Below are the density, formation energy and mean nearest-neighbour distance of 8 crystals that contain sulfur. They were calculated with PET-MAD-S 1.6. The program was UPET. The mean atomic mass is fixed by the composition. It was not calculated.

```
crystal	structure	density (g/cm³)	formation energy (eV/atom)	mean atomic mass (u)	mean nearest-neighbour distance (Å)
Hg2TeS	R-3m	9.409	-0.04	140	2.87
ZnHg3Se2S2	P3m1	7.059	-0.37	111	2.53
ZnPb2S3	P-3m1	6.981	-0.63	96	2.81
AgHgAsS3	Cc	5.822	-0.22	80	2.35
Zn3Se2S	Imm2	4.939	-0.92	64	2.38
Zn5Se2S3	R3m	4.634	-0.95	58	2.36
Nb2CS	P6_3/mmc	6.831	-0.99	57	2.32
ZnS	R3m	4.129	-1.02	49	2.33
```

The formation energy ranges from -1.02 eV/atom for ZnS to -0.04 eV/atom for Hg2TeS. Crystals with a higher mean atomic mass mostly have a higher formation energy as well.

ZnHg3Se2S2 and AgHgAsS3 go against this tendency. The mean atomic mass of ZnHg3Se2S2 is higher, at 111 u against 80 u. Yet its formation energy is lower, at -0.37 eV/atom against -0.22 eV/atom. Consider the 3 crystals that contain mercury. Their formation energy has a mean of -0.21 eV/atom. The other crystals have a mean formation energy of -0.90 eV/atom.